### Calcium vacancies in crystals that contain oxygen: defect formation energy, maximum atomic spin moment and maximum gap near the Fermi level

The following 6 calcium vacancies in crystals that contain oxygen are listed with their defect formation energy, maximum atomic spin moment and maximum gap near the Fermi level, as calculated in VASP 6.6.1 with r2SCAN.

```
crystal    crystal structure                               defect  defect formation energy (eV)  max. spin moment of an atom (μB)  max. gap near the Fermi level (eV)
CaSO4                   Cmcm         Ca vacancy, cell of 47 atoms                         12.19                               0.2                                6.85
CaCO3                   R-3c         Ca vacancy, cell of 39 atoms                         10.89                               0.1                                5.64
CaLi2SiO4              I-42m         Ca vacancy, cell of 31 atoms                          9.97                               0.3                                6.11
SrCaTi2O6              I-42m         Ca vacancy, cell of 39 atoms                          9.53                               0.1                                2.41
CaGa2O4               spinel         Ca vacancy, cell of 27 atoms                          9.05                               0.4                                2.24
CaCl2O4                    –  Ca vacancy, sheet, cell of 27 atoms                          8.99                               0.1                                3.22
```

Of the crystals listed, the Ca vacancy in CaSO4 has the largest maximum gap near the Fermi level and the Ca vacancy in CaGa2O4 the smallest. As a tendency, defect formation energy is higher in crystals whose maximum gap near the Fermi level is larger. The tendency does not hold for the Ca vacancy in CaLi2SiO4 and the Ca vacancy in CaCO3. Although the maximum gap near the Fermi level of the Ca vacancy in CaLi2SiO4 (6.11 eV) is larger than that of the Ca vacancy in CaCO3 (5.64 eV), its defect formation energy (9.97 eV) is lower than that of the Ca vacancy in CaCO3 (10.89 eV).

Neutral defects only. The reference for exchanged atoms is the pure elements.